# Table of crystals that contain bismuth with their volume per atom, formation energy and density

For 9 crystals that contain bismuth, the table gives volume per atom, formation energy and density. Everything in it was computed with PBEsol in GPAW. The values for mean atomic mass follow from the formula alone and weren't calculated.

| crystal | structure | volume per atom (Å³) | formation energy (eV/atom) | mean atomic mass (u) | density (g/cm³) |
|---|---|---|---|---|---|
| InAg5BiO6 | P312 | 14.5 | -0.63 | 73.78 | 8.425 |
| In2BiSb | P2_1/m | 28.2 | 0.00 | 140.09 | 8.235 |
| BiSb | P2/c | 32.2 | 0.01 | 165.37 | 8.521 |
| Al2BiP | R3m | 25.7 | -0.12 | 73.48 | 4.749 |
| Ba3SrBi2O9 | P-3m1 | 16.5 | -2.04 | 70.77 | 7.132 |
| Ge2BiSbTeSe4 | Cm | 26.6 | -0.21 | 102.16 | 6.388 |
| BiSb | wurtzite | 40.0 | 0.17 | 165.37 | 6.857 |
| AuBiS2 | Amm2 | 21.3 | -0.11 | 117.52 | 9.177 |
| Ge2Bi2Te4Se | Cm | 30.4 | -0.12 | 128.07 | 7.002 |

At the top end for formation energy is BiSb (wurtzite) with 0.17 eV/atom. At the bottom is Ba3SrBi2O9 with -2.04 eV/atom. Going up in formation energy, the mean atomic mass mostly goes up as well: a higher formation energy tends to come with a higher mean atomic mass. Al2BiP doesn't fit that tendency. Its formation energy is higher than that of Ge2BiSbTeSe4 (-0.12 eV/atom against -0.21 eV/atom), yet its mean atomic mass is lower (73.48 u against 102.16 u). The 4 crystals that contain antimony have a mean formation energy of -0.01 eV/atom. The rest come to -0.60 eV/atom.